The ionisation energy and minimum direct gap of films that contain gallium as calculated

Calculations with PBE in CP2K 2026.2 supply the ionisation energy and minimum direct gap of 8 films that contain gallium, and the table collects the results. It should be kept in mind that the geometries come from a prior relaxation with r2SCAN.

| crystal | crystal structure | film | ionisation energy (eV) | minimum direct gap (eV) |
|---|---|---|---|---|
| GaIn3Te4(100) | I-42m | 8.3 Å | 5.1 | 0.7 |
| YGaIn2N4(010) | Cm | 8.9 Å | 4.4 | 0.7 |
| GaIn2Sb2As(11-20) | P3m1 | 8.8 Å | 4.6 | 0.8 |
| Sc2GaN3(100) | Cmc2_1 | 16.1 Å | 2.9 | 1.2 |
| AlGa2As3(100) | Imm2 | 8.0 Å | 5.1 | 1.3 |
| GaCuS2(110) | I-42d | 7.5 Å | 5.3 | 1.5 |
| AgGaS2(110) | I-42d | 8.2 Å | 6.0 | 1.9 |
| LuGaO3(11-20) | R3c | 10.8 Å | 6.6 | 2.8 |

If we separate out the 3 crystals that contain indium, their mean minimum direct gap is 0.7 eV, while the others average 1.7 eV. The table suggests that the minimum direct gap follows the ionisation energy in the same direction, so that a higher ionisation energy generally goes along with a larger minimum direct gap. Compare GaIn3Te4(100) with Sc2GaN3(100): GaIn3Te4(100) has the higher ionisation energy, 5.1 eV against 2.9 eV, while its minimum direct gap of 0.7 eV is smaller than the 1.2 eV of Sc2GaN3(100).